A survey of point defects in crystals that contain oxygen by calculated maximum gap near the Fermi level and maximum atomic spin moment

In what follows, 8 point defects in crystals that contain oxygen are compared by their maximum gap near the Fermi level and maximum atomic spin moment, all calculated with r2SCAN in the unnamed plane-wave code. Before these calculations, the structures were relaxed with another method, PBEsol.

| crystal | crystal structure | defect | max. gap near the Fermi level (eV) | max. spin moment of an atom (μB) |
|---|---|---|---|---|
| Y2TaNbO8 | P1 | P-doped, cell of 24 atoms | 0.88 | 0.23 |
| Ba2ZrTiO6 | Fm-3m | Zr interstitial, cell of 31 atoms | 2.58 | 0.37 |
| Al2O3 | C2/m | Al vacancy (6-fold site), cell of 29 atoms | 5.24 | 0.52 |
| SiO2 | rutile | 3.12% N, +1% biaxial strain in the (001) plane | 4.48 | 0.59 |
| Si3GeO8 | C2 | Si vacancy (site 2 of 2), cell of 47 atoms | 3.33 | 0.75 |
| Na2WO4 | spinel | W vacancy, cell of 55 atoms | 2.46 | 1.37 |
| FeSbO4 | Cmmm | O vacancy (next to 2 Fe and 1 Sb), cell of 23 atoms | 1.12 | 3.92 |
| MnH4Cl2O2 | C2/m | Al-doped, cell of 36 atoms | 1.70 | 3.93 |

The maximum gap near the Fermi level ranges from 0.88 eV for P-doped Y2TaNbO8 to 5.24 eV for the Al vacancy in Al2O3. Here the maximum atomic spin moment and the maximum gap near the Fermi level appear to vary independently of each other.